The density and formation energy of 15 crystals that contain aluminium have been calculated with PET-OMAD-S, using UPET. The results are collected in the following table. The mean atomic mass in the table is not a result of the calculations but follows from the formula.

```
crystal	structure	mean atomic mass (u)	density (g/cm³)	formation energy (eV/atom)
TiAl3	I4/mmm	32.2	3.4	-0.407
Al2In2PN3	Pmm2	44.6	5.0	-0.495
AlIn3B2N6	P31m	39.8	5.9	-0.192
AlGa6InP8	Pm	50.5	4.0	-0.387
AlGaInAs3	C222_1	72.7	4.9	-0.298
Sc4Al3N7	C2/m	25.6	4.3	-1.709
AlIn5P6	P31m	65.6	4.4	-0.259
AlIn5N6	P-4m2	57.1	6.5	-0.221
YSc2AlN4	P1	32.7	4.8	-1.703
Ti2AlSi3	Amm2	34.5	4.0	-0.635
Al4GaInN6	P3m1	31.4	4.6	-1.041
Al4Ga2P5N	P3m1	34.7	3.1	-0.445
Al5Tl2	C2/m	77.7	6.2	0.147
TaAl2	P6_222	78.3	7.9	-0.112
Al2Ga2SbAs3	Pm	67.5	4.6	-0.299
```

The highest formation energy in the table is found for Al5Tl2 (0.147 eV/atom), the lowest for Sc4Al3N7 (-1.709 eV/atom). Crystals with a higher formation energy tend to have a higher mean atomic mass as well. Against the trend, a higher formation energy is found for AlIn3B2N6 than for Al2Ga2SbAs3 (-0.192 eV/atom and -0.299 eV/atom), whereas the mean atomic mass of AlIn3B2N6 is lower: 39.8 u, compared with 67.5 u. For the 7 entries that contain nitrogen, the mean formation energy comes to -0.829 eV/atom. The other entries give a mean of -0.281 eV/atom.